Listed below are 10 tellurium-doped crystals that contain bromine with their maximum atomic spin moment and gap between filled and empty levels. All values were calculated with r2SCAN in VASP.

```
crystal      crystal structure                      defect  max. spin moment of an atom (μB)  gap between filled and empty levels (eV)
Mg4AsBr3Cl2              P-62m  Te-doped, cell of 30 atoms                             0.480                                       0.5
RbKIBr                  P4/mmm  Te-doped, cell of 32 atoms                             0.455                                       0.6
Cs2AgBiBr6               Fm-3m  Te-doped, cell of 30 atoms                             0.448                                       0.0
CsAuBr3                 I4/mmm  Te-doped, cell of 30 atoms                             0.445                                       0.0
Li3BrCl2                  Immm  Te-doped, cell of 30 atoms                             0.430                                       1.1
SrBrF                   P4/nmm  Te-doped, cell of 24 atoms                             0.424                                       0.0
KBr                  CsCl type  Te-doped, cell of 32 atoms                             0.414                                       0.0
SrHBr                   P4/nmm  Te-doped, cell of 48 atoms                             0.379                                       0.7
Th2BrN2Cl               P2_1/m  Te-doped, cell of 24 atoms                             0.314                                       0.1
AgBr                  wurtzite  Te-doped, cell of 48 atoms                             0.229                                       0.0
```

When the crystals are compared by maximum atomic spin moment and by gap between filled and empty levels, no clear connection between the two is found. For Te-doped RbKIBr and Te-doped Cs2AgBiBr6, the maximum atomic spin moment is nearly the same, 0.455 μB against 0.448 μB. Their gaps between filled and empty levels, however, are clearly different, 0.6 eV against 0.0 eV.